Results for crystals that contain copper: density and volume per atom

Calculations with PET-OMat-S, performed in UPET, provide the density and volume per atom of the 14 crystals that contain copper tabulated below. No calculation is involved in the mean atomic mass, which is fixed by the chemical formula.

```json
[
  {"crystal": "CuBiSe2 (R3m)", "density (g/cm³)": 6.49, "mean atomic mass (u)": 107.62, "volume per atom (Å³)": 27.520},
  {"crystal": "Cu2GeTe3 (Cc)", "density (g/cm³)": 5.85, "mean atomic mass (u)": 97.09, "volume per atom (Å³)": 27.562},
  {"crystal": "In4Cu5Sn (Cm)", "density (g/cm³)": 8.04, "mean atomic mass (u)": 89.57, "volume per atom (Å³)": 18.511},
  {"crystal": "Tl2CuPb2O6 (I4/mmm)", "density (g/cm³)": 9.62, "mean atomic mass (u)": 89.34, "volume per atom (Å³)": 15.413},
  {"crystal": "Cu3AuBr4 (I4/mmm)", "density (g/cm³)": 7.03, "mean atomic mass (u)": 88.40, "volume per atom (Å³)": 20.884},
  {"crystal": "MgCuTe2 (P3m1)", "density (g/cm³)": 4.79, "mean atomic mass (u)": 85.76, "volume per atom (Å³)": 29.738},
  {"crystal": "In2CuAgSe2S2 (C2)", "density (g/cm³)": 5.14, "mean atomic mass (u)": 77.89, "volume per atom (Å³)": 25.162},
  {"crystal": "FeCu2SnSe4 (I-42m)", "density (g/cm³)": 5.45, "mean atomic mass (u)": 77.19, "volume per atom (Å³)": 23.517},
  {"crystal": "Zn4NiCu3 (I4/mmm)", "density (g/cm³)": 8.35, "mean atomic mass (u)": 63.86, "volume per atom (Å³)": 12.702},
  {"crystal": "ZnCu6 (R-3m)", "density (g/cm³)": 8.74, "mean atomic mass (u)": 63.81, "volume per atom (Å³)": 12.127},
  {"crystal": "ZnCu6 (C2/m)", "density (g/cm³)": 8.75, "mean atomic mass (u)": 63.81, "volume per atom (Å³)": 12.114},
  {"crystal": "Fe2CoCu (Cmcm)", "density (g/cm³)": 8.44, "mean atomic mass (u)": 58.54, "volume per atom (Å³)": 11.515},
  {"crystal": "Cu2ZnSnS4 (Pmn2_1)", "density (g/cm³)": 4.48, "mean atomic mass (u)": 54.93, "volume per atom (Å³)": 20.348},
  {"crystal": "K4CuAs2 (R-3m)", "density (g/cm³)": 2.41, "mean atomic mass (u)": 52.83, "volume per atom (Å³)": 36.341}
]
```

The highest density in the table belongs to Tl2CuPb2O6 (9.62 g/cm³), whereas the lowest density is found for K4CuAs2 (2.41 g/cm³). The data suggest an inverse link between volume per atom and density, in the sense that a lower density is mostly found together with a larger volume per atom.

Against this tendency, CuBiSe2 has a larger volume per atom than Cu2ZnSnS4 (27.520 Å³ and 20.348 Å³) but a higher density (6.49 g/cm³ and 4.48 g/cm³). Although the atoms of CuBiSe2 occupy more volume than those of Cu2ZnSnS4, CuBiSe2 has the higher density. This follows entirely from the mean atomic mass, which is 107.62 u for CuBiSe2 and 54.93 u for Cu2ZnSnS4.